**Crystals that contain zirconium: density of states near the Fermi level, volume per atom and density**

We consider here 7 crystals that contain zirconium, whose density of states near the Fermi level, volume per atom and density were computed with PBEsol in Quantum ESPRESSO and are listed in the table that follows.

```
crystal             DOS within 0.2 eV of the Fermi level (states/eV per atom)  volume per atom (Å³)  density (g/cm³)
ZrV2N3 (P-3m1)                                                          0.676                   9.5              6.8
ZrTiMoN3 (I4mm)                                                         0.498                  10.4              7.4
Zr6NiTe2 (P-62m)                                                        0.595                  20.6              7.7
Zr2HfTiN4 (P4/mmm)                                                      0.377                  11.2              8.6
Zr3Hg (Pm-3n)                                                           0.777                  21.0              9.4
ZrTaNb2N4 (P-6m2)                                                       0.216                  10.7             10.0
ZrHf3 (Pmm2)                                                            0.826                  21.8             11.9
```

No crystal in the table exceeds ZrHf3 in density (11.9 g/cm³), and none falls below ZrV2N3 (6.8 g/cm³). There is a general tendency for the density to be higher in those crystals whose volume per atom is larger. Compare Zr6NiTe2 with ZrTaNb2N4: the volume per atom is larger for Zr6NiTe2 (20.6 Å³, against 10.7 Å³), whereas the density is lower (7.7 g/cm³, against 10.0 g/cm³). In g/cm³, the density is 1.6605 times the ratio of the mean atomic mass in u to the volume per atom in Å³.

The calculations leave open whether every crystal considered here can be produced, and certain of them are known only as hypothetical structures.